## Calculated change in volume per atom and distance to the site's neighbours of point defects in crystals that contain titanium

For 6 point defects in crystals that contain titanium, the change in volume per atom and distance to the site's neighbours were calculated with optB86b-vdW using VASP, and the results are collected in the following table.

```
crystal,crystal structure,defect,change in volume (%),mean distance to neighbours (Å)
TiSe,Pnma,25% Sn,13.025,3.014
TiWGe2,Pmm2,25% Ga,-0.492,2.824
TiMoS4,P-6m2,25% Nb,0.475,2.450
TiB2,P6/mmm,"V-doped, cell of 24 atoms",-1.097,2.354
SrTiO3,Imma,8.33% F,1.136,2.124
ZrTi3N4,Cmmm,25% O,1.170,2.263
```

For the crystals listed, the change in volume per atom and the distance to the site's neighbours appear to vary independently of each other. The change in volume per atom ranges from −1.097 % for V-doped TiB2 to 13.025 % for TiSe with 25% Sn.